What this table holds is the maximum shift of a host atom and outward shift of the neighbours of 17 point defects in crystals that contain platinum. None of it is measured: every value comes from MACE-MPA-0 calculations run in MACE 0.3.16.

```json
[
  {"crystal": "Sr2Cd5Pt5", "crystal structure": "Amm2", "defect": "Sr vacancy, cell of 35 atoms", "max. shift of a host atom (Å)": 0.77, "mean outward shift of neighbours (Å)": -0.08},
  {"crystal": "YPt2", "crystal structure": "cubic Laves", "defect": "Pt-on-Y antisite, cell of 24 atoms", "max. shift of a host atom (Å)": 0.42, "mean outward shift of neighbours (Å)": -0.05},
  {"crystal": "CaPt3O4", "crystal structure": "Pm-3n", "defect": "Pt-on-Ca antisite, cell of 32 atoms", "max. shift of a host atom (Å)": 0.36, "mean outward shift of neighbours (Å)": 0.14},
  {"crystal": "Pt2SiGe", "crystal structure": "P4mm", "defect": "Pt-on-Ge antisite, cell of 32 atoms", "max. shift of a host atom (Å)": 0.25, "mean outward shift of neighbours (Å)": 0.10},
  {"crystal": "PtBi", "crystal structure": "NiAs type", "defect": "Bi vacancy, cell of 47 atoms", "max. shift of a host atom (Å)": 0.12, "mean outward shift of neighbours (Å)": 0.07},
  {"crystal": "PtSb2", "crystal structure": "Pa-3", "defect": "Sb vacancy, cell of 23 atoms", "max. shift of a host atom (Å)": 0.12, "mean outward shift of neighbours (Å)": 0.07},
  {"crystal": "PtBi2", "crystal structure": "P31m", "defect": "Bi vacancy (site 1 of 3), cell of 26 atoms", "max. shift of a host atom (Å)": 0.12, "mean outward shift of neighbours (Å)": -0.10},
  {"crystal": "Ni3PtSi4", "crystal structure": "Pm", "defect": "Pt-on-Ni antisite (site 2 of 3), cell of 32 atoms", "max. shift of a host atom (Å)": 0.12, "mean outward shift of neighbours (Å)": 0.07},
  {"crystal": "Al3CuPt", "crystal structure": "P3m1", "defect": "Cu-on-Al antisite (next to 6 Al, 3 Cu and 2 Pt), cell of 30 atoms", "max. shift of a host atom (Å)": 0.11, "mean outward shift of neighbours (Å)": -0.02},
  {"crystal": "AlPt3", "crystal structure": "P4/mbm", "defect": "Pt vacancy (site 2 of 3), cell of 31 atoms", "max. shift of a host atom (Å)": 0.07, "mean outward shift of neighbours (Å)": -0.05},
  {"crystal": "Pt", "crystal structure": "fcc", "defect": "Pt vacancy, cell of 26 atoms", "max. shift of a host atom (Å)": 0.06, "mean outward shift of neighbours (Å)": -0.06},
  {"crystal": "Fe3Pt", "crystal structure": "Cu3Au type", "defect": "Pt vacancy, cell of 31 atoms", "max. shift of a host atom (Å)": 0.06, "mean outward shift of neighbours (Å)": -0.05},
  {"crystal": "BaSrPt2As2", "crystal structure": "P-3m1", "defect": "Pt vacancy, cell of 23 atoms", "max. shift of a host atom (Å)": 0.05, "mean outward shift of neighbours (Å)": 0.04},
  {"crystal": "CaScPt4", "crystal structure": "F-43m", "defect": "Ca-on-Sc antisite, cell of 24 atoms", "max. shift of a host atom (Å)": 0.05, "mean outward shift of neighbours (Å)": 0.04},
  {"crystal": "PtRu2", "crystal structure": "Immm", "defect": "Ru-on-Pt antisite, cell of 27 atoms", "max. shift of a host atom (Å)": 0.04, "mean outward shift of neighbours (Å)": -0.04},
  {"crystal": "Co2PdPt", "crystal structure": "Cmmm", "defect": "Pd-on-Pt antisite, cell of 32 atoms", "max. shift of a host atom (Å)": 0.01, "mean outward shift of neighbours (Å)": 0.00},
  {"crystal": "PdPt2", "crystal structure": "CdI2 type", "defect": "Pt-on-Pd antisite, cell of 27 atoms", "max. shift of a host atom (Å)": 0.01, "mean outward shift of neighbours (Å)": 0.00}
]
```

Sorting by maximum shift of a host atom leaves the outward shifts of the neighbours scattered, so for this set there is no clear link between them. The Pt-on-Ca antisite in CaPt3O4 comes out with the largest outward shift of the neighbours in the table, 0.14 Å, while the Bi vacancy in PtBi2 has the smallest, -0.10 Å.